This table holds calculated lattice parameter b, maximum atomic spin moment and lattice parameter a for 10 crystals of space group P2/c. The method was PBEsol, run in the unnamed code. Bear in mind that the mean atomic mass is not a computed value. The formula fixes it.

```
crystal	b (Å)	max. spin moment of an atom (μB)	mean atomic mass (u)	a (Å)
MnCrB2	4.08	0.72	32.1	4.076
NbMnO4	5.60	3.08	35.3	4.602
NbFeO4	5.62	3.70	35.5	4.650
NbNiO4	5.45	0.73	35.9	4.482
MnWO4	5.71	4.10	50.5	4.732
NiWO4	5.62	1.50	51.1	4.530
CuWO4	5.52	0.62	51.9	4.626
DyNbO4	5.40	4.86	53.2	5.100
Co8PdRu	5.10	1.68	67.9	6.135
DyTaO4	5.44	4.85	67.9	5.112
```

The largest maximum atomic spin moment belongs to DyNbO4, with 4.86 μB. The smallest maximum atomic spin moment belongs to CuWO4, with 0.62 μB. Here lattice parameter a and maximum atomic spin moment mostly rise together. A larger lattice parameter a usually comes with a larger maximum atomic spin moment. Compare Co8PdRu and MnWO4. Co8PdRu has the larger lattice parameter a, 6.135 Å against 4.732 Å. But its maximum atomic spin moment, 1.68 μB, is smaller than the 4.10 μB of MnWO4. Likewise, compare CuWO4 with NbNiO4. With 4.626 Å, CuWO4 has the larger lattice parameter a, while NbNiO4 has 4.482 Å. Still, the maximum atomic spin moment of CuWO4 is smaller: 0.62 μB, whereas NbNiO4 has 0.73 μB. With 4.650 Å and 4.626 Å, NbFeO4 and CuWO4 are nearly level in lattice parameter a. In maximum atomic spin moment they differ clearly: 3.70 μB against 0.62 μB.